For 8 crystals of two elements, the table shows density and volume per atom. These are results of revPBE calculations run in GPAW 26.7.0. The column of mean atomic mass needs no calculation, only the formula.

```
crystal           mean atomic mass (u)  density (g/cm³)  volume per atom (Å³)
CaCl2 (rutile)                      37              2.0                  30.5
ScS (rock salt)                     39              3.5                  18.1
AgCl (CsCl type)                    72              5.6                  21.4
ZrS (rock salt)                     62              5.7                  18.0
SnTe (rock salt)                   123              6.1                  33.5
SnO2 (P4_2/mnm)                     50              6.6                  12.7
NbRh (P4/mmm)                       98             10.1                  16.1
HfN (rock salt)                     96             13.4                  11.9
```

As a rule, though with exceptions, a crystal with a higher density here has a smaller volume per atom. One exception: SnTe has a higher density than ScS, 6.1 g/cm³ against 3.5 g/cm³, but a larger volume per atom, 33.5 Å³ against 18.1 Å³. The atoms of SnTe take up more room than those of ScS, yet SnTe is denser. The reason is mass. Its atoms average 123 u, against 39 u for ScS, and density is mean atomic mass divided by volume per atom.